**Volume per atom, density, effective electron mass and minimum direct gap of crystals of three elements**

The table covers 7 crystals of three elements. Its columns give the volume per atom, density, effective electron mass and minimum direct gap, as calculated with PBEsol in SIESTA 5.4.2.

| crystal | structure | volume per atom (Å³) | density (g/cm³) | electron mass (mₑ) | minimum direct gap (eV) |
|---|---|---|---|---|---|
| Al2GaN3 | P3m1 | 10.86 | 4.2 | 0.4 | 3.1 |
| ZrGeO4 | P2_1/c | 11.17 | 5.6 | 0.5 | 2.3 |
| BaZrO3 | I4/mcm | 14.63 | 6.3 | 0.5 | 3.1 |
| Mg2PbS3 | P-3m1 | 20.45 | 4.8 | 0.4 | 1.9 |
| Ga3InP4 | R3m | 21.75 | 4.3 | 0.1 | 1.0 |
| K2PtS2 | Immm | 23.41 | 4.8 | 0.6 | 1.8 |
| HgPb3Te4 | R3m | 41.43 | 6.7 | 0.4 | 1.1 |

Crystals with a larger volume per atom mostly have a smaller minimum direct gap. The tendency does not hold for BaZrO3 and ZrGeO4. The volume per atom of BaZrO3 is larger: 14.63 Å³ against 11.17 Å³. But its minimum direct gap is larger: 3.1 eV against 2.3 eV. HgPb3Te4 has the largest volume per atom in the table (41.43 Å³). The smallest belongs to Al2GaN3 (10.86 Å³).